Calculated Young's modulus, transverse speed of sound and elastic constant C44 for crystals of space group P4/mmm that contain germanium

Scope: 18 crystals of space group P4/mmm that contain germanium. Quantities: Young's modulus, transverse speed of sound and elastic constant C44. All were calculated with MACE-MPA-0 in MACE.

| crystal | Young's modulus (GPa) | transverse speed of sound (km/s) | C44 (GPa) |
|---|---|---|---|
| CsGeI2Br | 28.97 | 1.6 | 9.68 |
| CoWSi2Ge2 | 231.13 | 3.2 | 84.16 |
| Ge4Te3Se | 78.43 | 2.3 | 16.82 |
| ZrGeN2 | 132.30 | 2.7 | 17.02 |
| Mg2ZnGeO4 | 133.61 | 3.2 | 59.28 |
| NbWGe4 | 265.65 | 3.3 | 110.86 |
| CuGe3TeSe3 | 81.08 | 2.3 | 20.94 |
| Ge2TeSe | 80.86 | 2.3 | 17.36 |
| NiRu2Si2Ge | 170.66 | 2.7 | 49.45 |
| Al2Pd9Ge | 151.54 | 2.4 | 78.14 |
| HfRu2Ge | 256.82 | 2.8 | 90.09 |
| Al2Pt9Ge | 197.89 | 2.1 | 87.43 |
| TiRu2Ge | 283.91 | 3.4 | 97.81 |
| Ru2SiGe | 263.42 | 3.2 | 74.92 |
| TaWGe4 | 263.79 | 3.1 | 109.59 |
| Ba2GePbO6 | 174.73 | 3.1 | 67.66 |
| VWGe4 | 251.03 | 3.3 | 101.89 |
| WMoSi2Ge2 | 367.09 | 4.1 | 136.86 |

The trend is positive. Crystals whose elastic constant C44 is higher usually show a higher Young's modulus. An exception: Al2Pt9Ge has a higher elastic constant C44 than Ru2SiGe (87.43 GPa, 74.92 GPa), but a lower Young's modulus (197.89 GPa, 263.42 GPa). Going down the group, with all else fixed, the Young's modulus changes direction: VWGe4 251.03 GPa, NbWGe4 265.65 GPa, TaWGe4 263.79 GPa.